Results for films that contain hafnium, density of states near the Fermi level and work function

Here are density of states near the Fermi level and work function for 11 films that contain hafnium. Every value was calculated with PBEsol, using GPAW 26.7.0. The crystal structures had been relaxed with PBE before these calculations.

| crystal | crystal structure | film | DOS within 0.2 eV of the Fermi level (states/eV per atom) | work function (eV) |
|---|---|---|---|---|
| HfIrSi2(100) | Pmn2_1 | 8.1 Å | 0.44 | 4.57 |
| Hf2NbC3(110) | – | 10 Å, Nb at the surface | 0.51 | 4.34 |
| HfC(001) | rock salt | 11.6 Å | 0.15 | 4.26 |
| Hf2W10Si15Ge3(010) | – | 12 Å, Hf at the surface | 0.67 | 4.22 |
| Hf2S(10-10) | P6_3/mmc | 5.9 Å | 1.22 | 4.03 |
| Hf2Cu(001) | I4/mmm | 22.3 Å | 1.16 | 4.03 |
| HfCoSi(110) | – | 8 Å, Co at the surface | 0.77 | 3.85 |
| HfP(001) | rock salt | 7.9 Å | 0.45 | 3.76 |
| Hf2Nb3C5(001) | – | 11 Å, Hf at the surface | 0.32 | 3.42 |
| HfSi2(110) | – | 11 Å, Hf at the surface | 0.37 | 3.39 |
| HfGa(11-20) | WC type | 7.8 Å | 0.85 | 3.31 |

Work function and density of states near the Fermi level show no clear relation here. Mean density of states near the Fermi level: 0.33 states/eV per atom for the 3 crystals that contain carbon, 0.74 states/eV per atom for all the others.

The work function of HfC(001) (4.26 eV) is close to that of Hf2W10Si15Ge3(010) (4.22 eV). Their density of states near the Fermi level, however, is 0.15 states/eV per atom and 0.67 states/eV per atom respectively. The highest density of states near the Fermi level in the table belongs to Hf2S(10-10) at 1.22 states/eV per atom, and the lowest to HfC(001) at 0.15 states/eV per atom.